Crystals of two elements: density of states near the Fermi level, net spin moment per atom and degree of spin polarisation near the Fermi level

Using LDA in Quantum ESPRESSO, density of states near the Fermi level, net spin moment per atom and degree of spin polarisation near the Fermi level were calculated for 10 crystals of two elements, and the table gives the results. All structures come from an earlier relaxation with PBE, a different method.

| crystal | structure | DOS within 0.2 eV of the Fermi level (states/eV per atom) | net moment per atom (μB) | degree of spin polarisation (%) |
|---|---|---|---|---|
| Fe3Si | Fm-3m | 0.809 | 1.223 | 9 |
| MnSi | P2_13 | 0.849 | 0.395 | 23 |
| MnNi4 | I4/mmm | 1.809 | 0.999 | 30 |
| NiPt | P2 | 1.664 | 0.487 | 56 |
| FeCo | R-3m | 1.181 | 2.079 | 64 |
| Ni2Pt | I4/mmm | 1.708 | 0.545 | 69 |
| AlFe | CsCl type | 1.117 | 0.344 | 70 |
| Ni3Pt | Pmmm | 1.680 | 0.589 | 72 |
| Ni5Pt | P2/m | 1.751 | 0.589 | 74 |
| CrO2 | P4_2/mnm | 0.286 | 0.667 | 100 |

Here, knowing the degree of spin polarisation near the Fermi level of a crystal says little about its density of states near the Fermi level. Of the crystals in the table, MnNi4 has the highest density of states near the Fermi level, 1.809 states/eV per atom, and CrO2 the lowest density of states near the Fermi level, 0.286 states/eV per atom. On average, the density of states near the Fermi level is 1.722 states/eV per atom for the 5 crystals that contain nickel and 0.848 states/eV per atom for the others.